Calculated electron affinity and ionisation energy of films with (11-20) faces

This table gives calculated electron affinity and ionisation energy for 19 films with (11-20) faces. The method is PBE, and the program is SIESTA 5.4.2. Before these calculations, all structures were relaxed with a different method, PBEsol.

\begin{tabular}{lrrrr}
\hline
crystal & crystal structure & film & electron affinity (eV) & ionisation energy (eV) \\
\hline
Ca4Sb2Se(11-20) & P-6m2 & 9.9 Å & 1.3 & 1.417 \\
SrZrO2(11-20) & R3m & 5.4 Å & 1.7 & 1.756 \\
KNbS2(11-20) & P6\_3/mmc & 6.8 Å & 2.0 & 2.126 \\
CsVBr3(11-20) & P6\_3/mmc & 14.9 Å & 2.9 & 2.916 \\
HfSiC2(11-20) & P3m1 & 8.2 Å & 2.9 & 3.373 \\
Lu2Pt2BiSb(11-20) & R3m & 9.2 Å & 3.4 & 3.484 \\
La3YO6(11-20) & P3m1 & 3.8 Å & 0.7 & 3.943 \\
CuScO2(11-20) & P6\_3/mmc & 8.0 Å & 1.8 & 4.015 \\
GaInBi2(11-20) & P3m1 & 6.9 Å & 3.9 & 4.241 \\
Ge3C(11-20) & R3m & 3.6 Å & 4.0 & 4.506 \\
In2SbP(11-20) & R3m & 8.8 Å & 3.6 & 4.714 \\
In3SbAsP(11-20) & P3m1 & 6.5 Å & 4.3 & 4.777 \\
AlCuTe2(11-20) & P3m1 & 8.5 Å & 4.1 & 5.093 \\
Al3In2As3P2(11-20) & R3m & 8.1 Å & 4.0 & 5.240 \\
Al2GaP2N(11-20) & P3m1 & 7.3 Å & 4.0 & 5.490 \\
Al2GaAsP2(11-20) & P3m1 & 3.9 Å & 3.5 & 5.570 \\
ZnS(11-20) & P6\_3mc & 7.6 Å & 3.1 & 6.232 \\
AlGaO3(11-20) & R-3 & 4.9 Å & 4.6 & 6.729 \\
SrMoSnO6(11-20) & P312 & 8.0 Å & 5.5 & 6.895 \\
\hline
\end{tabular}

In general, the electron affinity is larger where the ionisation energy is higher, though not in every case. The tendency does not hold for ZnS(11-20) and Ge3C(11-20). The ionisation energy of ZnS(11-20) is higher (6.232 eV against 4.506 eV), but its electron affinity is smaller (3.1 eV against 4.0 eV).

The trend also fails for La3YO6(11-20) relative to KNbS2(11-20). Although its ionisation energy is higher (3.943 eV versus 2.126 eV), La3YO6(11-20) has an electron affinity of 0.7 eV, which is smaller than the 2.0 eV of KNbS2(11-20). The highest ionisation energy belongs to SrMoSnO6(11-20) (6.895 eV), the lowest ionisation energy to Ca4Sb2Se(11-20) (1.417 eV).